**The mean nearest-neighbour distance, density and formation energy of crystals of space group Cmmm**

Using PBE in VASP 6.6.1, we obtain the mean nearest-neighbour distance, density and formation energy of 17 crystals of space group Cmmm. The table below lists the results. We take the mean atomic mass directly from the formula rather than from the calculations.

```
crystal    mean nearest-neighbour distance (Å)  mean atomic mass (u)  density (g/cm³)  formation energy (eV/atom)
NiAg7                                     2.85                   102             10.0                       0.092
RuPbSe4                                   2.55                   104              6.4                       0.057
In4As3N                                   2.66                    87              6.9                       0.210
Zr3HfC4                                   2.34                    63              8.0                      -0.945
NbVSi2                                    2.51                    50              5.7                      -0.298
TaMo                                      2.76                   138             13.6                      -0.096
HfTiS2O2                                  2.19                    54              5.7                      -2.106
TiW5                                      2.72                   161             16.6                      -0.067
TiV2MoO8                                  1.96                    31              4.9                      -2.399
Cr2AlB2                                   2.02                    31              5.4                      -0.467
Zr3TiN4                                   2.24                    47              6.8                      -1.716
LaNiPt4                                   2.70                   163             15.0                      -0.710
CeNi4Si                                   2.46                    67              8.0                      -0.588
CdCo4PbB4                                 2.10                    60              8.9                       0.014
Pd2Pt                                     2.78                   136             14.7                      -0.021
CdOs4PbB4                                 2.22                   112             14.4                       0.296
HfTi3S4O4                                 2.14                    43              4.7                      -2.052
```

TiW5 has the highest density in the table, 16.6 g/cm³, and HfTi3S4O4 has the lowest, 4.7 g/cm³. Crystals with a higher density tend to have a higher mean atomic mass as well, though the relation is not strict. Compared with RuPbSe4, CdCo4PbB4 has a higher density, 8.9 g/cm³ against 6.4 g/cm³, but a mean atomic mass that is lower, 60 u against 104 u. Density equals mean atomic mass over volume per atom. For RuPbSe4 the volume term is 26.987 Å³, for CdCo4PbB4 it is 11.226 Å³, and this larger volume makes RuPbSe4 the less dense crystal despite its heavier atoms. For the crystals that contain oxygen, 3 in number, the mean density is 5.1 g/cm³, while the remaining crystals average 10.0 g/cm³.